**Crystals of space group Pmm2 that contain copper: calculated mean nearest-neighbour distance, density, formation energy and maximum atomic spin moment**

Here we look at 13 crystals of space group Pmm2 that contain copper. Their mean nearest-neighbour distance, density, formation energy and maximum atomic spin moment, as listed below, are results of calculations with PBE, performed in VASP.

```
crystal      mean nearest-neighbour distance (Å)  density (g/cm³)  formation energy (eV/atom)  max. spin moment of an atom (μB)
FeCuRe2                                   2.6275           15.258                       0.218                               1.7
NiCu2Pt                                   2.5587           12.420                      −0.059                               0.2
Co4Cu5Pt3                                 2.5393           12.292                       0.047                               1.8
Co4NiCu5Pt2                               2.5220           11.265                       0.047                               1.8
Co4Ni2Cu5Pt                               2.5029           10.109                       0.068                               1.8
Co2Ni2CuPd3                               2.5384           10.001                       0.012                               1.9
CoNiCuPd                                  2.5104            9.649                       0.022                               1.8
MnCoCu3Pd3                                2.6229            9.538                      −0.040                               3.9
Co2Ni2Cu3Pd                               2.4961            9.289                       0.049                               1.8
MnCoCuPd                                  2.5388            8.942                       0.050                               3.6
Co5Cu3                                    2.4655            8.918                       0.123                               1.7
Co4Ni3Cu5                                 2.4816            8.899                       0.082                               1.7
CuAgGeO3                                  1.9256            5.995                      −0.811                               0.1
```

The mean nearest-neighbour distance ranges from 1.9256 Å for CuAgGeO3 to 2.6275 Å for FeCuRe2. There is a general tendency for the mean nearest-neighbour distance to be larger where the density is higher.

The trend does not hold for Co4NiCu5Pt2 and MnCoCu3Pd3. Although the density of Co4NiCu5Pt2 is higher (11.265 g/cm³ compared with 9.538 g/cm³), its mean nearest-neighbour distance of 2.5220 Å is smaller than the 2.6229 Å of MnCoCu3Pd3. The same kind of deviation appears for Co4Ni2Cu5Pt and MnCoCuPd. The density is higher for Co4Ni2Cu5Pt (10.109 g/cm³) than for MnCoCuPd (8.942 g/cm³), and yet Co4Ni2Cu5Pt has the smaller mean nearest-neighbour distance, 2.5029 Å compared with 2.5388 Å.